### Calculated minimum direct gaps of crystals that contain yttrium

For 11 crystals that contain yttrium, the minimum direct gaps were calculated with GPAW at the r2SCAN level and are given in the table. The calculations used crystal structures relaxed with PBEsol. Unlike the other columns, the mean atomic mass is not calculated but taken from the formula.

| crystal | structure | minimum direct gap (eV) | mean atomic mass (u) |
|---|---|---|---|
| YNiSb | half-Heusler | 1.4 | 90 |
| YAlSe3 | R-3c | 1.1 | 71 |
| YIn2N3 | Immm | 1.1 | 60 |
| Y3TaO7 | Cmme | 2.6 | 51 |
| YSc2InN4 | Pmm2 | 1.2 | 44 |
| YAlS3 | R-3c | 1.8 | 42 |
| LuYAl2O6 | R32 | 6.1 | 41 |
| LuYAl2O6 | P4/mmm | 4.2 | 41 |
| YSc3InN5 | Cm | 1.6 | 41 |
| LaYAl2O6 | Imm2 | 4.7 | 38 |
| YVO4 | I4_1/a | 3.1 | 34 |

There is a tendency for the minimum direct gap to be smaller in crystals whose mean atomic mass is higher. The trend is broken by LuYAl2O6 (R32) and YVO4. With 41 u, LuYAl2O6 (R32) has a higher mean atomic mass than YVO4 with 34 u, but the minimum direct gap of LuYAl2O6 (R32) (6.1 eV) is larger than that of YVO4 (3.1 eV). For the 5 crystals that contain oxygen, the mean minimum direct gap is 4.1 eV. The rest have a mean of 1.4 eV.

Calculations of this kind do not show whether all of these crystals can be made. Some of them exist only on paper.